Table lists 12 crystals of four elements with mean nearest-neighbour distances, calculated with LDA in CP2K. The mean atomic mass column comes from the formula, not from the calculations.

| crystal | mean nearest-neighbour distance (Å) | mean atomic mass (u) |
|---|---|---|
| YScV2O8 (I-4) | 1.804 | 30 |
| Ti2ZnCdO6 (R3) | 1.910 | 37 |
| Sc2GaInO6 (R3) | 2.006 | 37 |
| ZrTi2Pb3O9 (Pm) | 2.000 | 64 |
| AlInSbP (Pm) | 2.498 | 74 |
| In3AsPN (P3m1) | 2.362 | 77 |
| Ga2BSb2As (Imm2) | 2.311 | 78 |
| Al4In2Sb5N (P3m1) | 2.491 | 80 |
| Al2InBSb4 (P3m1) | 2.527 | 83 |
| MgCdHgSe3 (P3m1) | 2.595 | 96 |
| GaInBiAs (Pmm2) | 2.590 | 117 |
| Sn2Pb3Te3Se2 (Imm2) | 3.031 | 140 |

Sn2Pb3Te3Se2 has the largest mean nearest-neighbour distance in the table, 3.031 Å. YScV2O8 has the smallest, 1.804 Å. In most rows a larger mean nearest-neighbour distance goes with a higher mean atomic mass. Counterexample: mean nearest-neighbour distance of AlInSbP is larger than that of Ga2BSb2As (2.498 Å, 2.311 Å), yet the mean atomic mass of AlInSbP is lower (74 u, 78 u).